Calculations with WC in SIESTA gave density of states near the Fermi level, maximum atomic spin moment and degree of spin polarisation near the Fermi level for 8 crystals that contain gallium. The table collects the results. The crystal structures had been relaxed beforehand with PBE. Unlike the other columns, the mean atomic mass follows directly from the formula. These results say nothing about whether each crystal can be synthesized. Some of the crystals exist only on paper.

```
crystal,DOS within 0.2 eV of the Fermi level (states/eV per atom),mean atomic mass (u),max. spin moment of an atom (μB),degree of spin polarisation (%)
Mn6AlGaC2 (P4/mmm),0.802,45.0,1.9,39.15
Mn6GaPbC2 (P4/mmm),0.861,63.1,2.6,25.81
Mn6GaInC2 (P4/mmm),0.835,53.8,2.7,31.40
Mn6GaCdC2 (P4/mmm),0.876,53.6,2.9,11.85
CrGa4 (Immm),0.477,66.2,3.5,2.98
Mn2GaAg4Si (R-3m),0.321,79.9,4.0,15.21
Mn2GaAg4Sn (R-3m),0.327,91.2,4.1,20.01
Mn2GaAg4Pb (R-3m),0.349,102.3,4.1,23.53
```

Averaged over the 4 crystals that contain carbon, the maximum atomic spin moment is 2.5 μB. Averaged over the others, it is 3.9 μB. Where the mean atomic mass is higher, the maximum atomic spin moment is usually larger too. The tendency fails for Mn6GaPbC2 and Mn6GaCdC2. The mean atomic mass is 63.1 u for Mn6GaPbC2 and 53.6 u for Mn6GaCdC2. The maximum atomic spin moment is 2.6 μB for Mn6GaPbC2 and 2.9 μB for Mn6GaCdC2, so that of Mn6GaPbC2 is smaller.